Band gaps for a set of crystals that contain tin

For 11 crystals that contain tin, the band gaps below were computed with HSE06@PBE using GPAW 26.7.0. Before these calculations, the structures were relaxed using r2SCAN. No calculation is needed for the mean atomic mass: the formula gives it.

```
crystal           mean atomic mass (u)  band gap (eV)
Ca3SnSe4 (Pmmm)                  69.35           1.55
Mg2SnS3 (P-3m1)                  43.92           1.58
Si5SnC6 (P3m1)                   27.60           1.79
Si2SnC3 (P6_3mc)                 35.15           1.89
Si2Sn2SO7 (Cm)                   36.47           2.29
BaSnS2 (P2_1/c)                  80.04           2.33
Hf2SnPbO6 (Amm2)                 77.89           3.28
Sn2SO5 (C2/m)                    43.68           3.35
SnO2 (I4/mmm)                    50.24           3.61
K2SnCl6 (P4/mnc)                 45.51           4.07
SiGeSnO6 (P2)                    35.05           4.81
```

The largest band gap belongs to SiGeSnO6 (4.81 eV), the smallest to Ca3SnSe4 (1.55 eV). These data show no clear trend of mean atomic mass with band gap.